### Computed formation energy and volume per atom of crystals of two elements

For 6 crystals of two elements, the formation energy and volume per atom were calculated at the PW91 level in VASP 6.6.1. The results are tabulated below. The mean atomic mass column was taken from the formula, not from the calculations.

| crystal | structure | mean atomic mass (u) | formation energy (eV/atom) | volume per atom (Å³) |
|---|---|---|---|---|
| TiB | Pnma | 29.34 | -0.8323 | 10.66 |
| AlNi | Pnma | 42.84 | -0.5768 | 12.34 |
| VSi2 | P6_222 | 35.70 | -0.4360 | 12.85 |
| MgNb2 | P6_3/mmc | 70.04 | 0.3230 | 18.41 |
| PtAs2 | Pa-3 | 114.97 | -0.5176 | 18.66 |
| Nb3In | Pm-3n | 98.38 | 0.0229 | 18.88 |

A higher mean atomic mass mostly went together with a larger volume per atom. AlNi and VSi2 went against this trend. AlNi had the higher mean atomic mass of the two (42.84 u against 35.70 u), yet its volume per atom was smaller: 12.34 Å³ against 12.85 Å³.